Using LAMMPS 22 Jul 2025 with MEAM, we calculated the surface energy and mean nearest-neighbour distance of 17 films that contain cobalt, and the results are collected in the table.

| crystal | crystal structure | film | surface energy (J/m²) | mean nearest-neighbour distance (Å) |
|---|---|---|---|---|
| CoPt(001) | C2/m | 13.3 Å | 2.5 | 2.58 |
| CoPd(100) | C2/m | 13.1 Å | 1.8 | 2.56 |
| TiCo(110) | CsCl type | 10.4 Å | 2.8 | 2.50 |
| Co2Pd(10-10) | CdI2 type | 6.8 Å | 2.0 | 2.47 |
| Al3CoNi2(100) | Cmmm | 8.1 Å | 1.5 | 2.47 |
| MnCo2Ni(110) | Pmm2 | 6.1 Å | 1.6 | 2.46 |
| MnCo3(110) | Pmmm | 8.1 Å | 1.7 | 2.45 |
| CoCu(11-20) | WC type | 8.7 Å | 1.7 | 2.44 |
| Fe2CoNi(110) | P4/mmm | 8.2 Å | 2.0 | 2.43 |
| MnFe2Co(110) | P4mm | 8.0 Å | 2.0 | 2.43 |
| FeCo(001) | Imma | 12.1 Å | 2.5 | 2.43 |
| Fe3Co(010) | Cmmm | 7.9 Å | 2.3 | 2.43 |
| Co2Cu(100) | C2/m | 9.0 Å | 1.7 | 2.42 |
| Mn2CoNi(110) | P4/mmm | 4.0 Å | 1.3 | 2.42 |
| Fe2Co(100) | Fmmm | 5.6 Å | 2.4 | 2.42 |
| MnFeCo2(010) | Imm2 | 8.0 Å | 2.0 | 2.41 |
| Co6Pd(100) | C2/m | 4.2 Å | 2.1 | 2.39 |

Comparing surface energy with mean nearest-neighbour distance across the entries reveals no clear pattern.